The table lists elastic constant C11, Debye temperature, band gap and Poisson's ratio for 8 crystals of space group I4/mmm, all calculated with r2SCAN in GPAW.

\begin{tabular}{lrrrr}
\hline
crystal & C11 (GPa) & elastic Debye temperature (K) & band gap (eV) & Poisson's ratio \\
\hline
TiH2 & 221.33 & 383.87 & 0.00 & 0.44 \\
NbAs2 & 263.03 & 440.61 & 0.00 & 0.23 \\
Si & 151.08 & 573.43 & 0.40 & 0.26 \\
NbP2 & 320.27 & 574.00 & 0.00 & 0.24 \\
WSi2 & 446.79 & 627.54 & 0.00 & 0.16 \\
Al2Ru & 319.07 & 636.33 & 0.00 & 0.21 \\
NbSi2 & 264.83 & 670.45 & 0.00 & 0.19 \\
C & 977.06 & 2070.41 & 2.63 & 0.11 \\
\hline
\end{tabular}

Of the crystals in the table, C has the highest elastic constant C11, 977.06 GPa, and Si the lowest elastic constant C11, 151.08 GPa. Crystals with a higher Poisson's ratio mostly have a lower elastic constant C11, though not without exceptions. Compare NbP2 with NbSi2: NbP2 has the higher Poisson's ratio, 0.24 against 0.19, and still its elastic constant C11 (320.27 GPa) is higher than that of NbSi2 (264.83 GPa).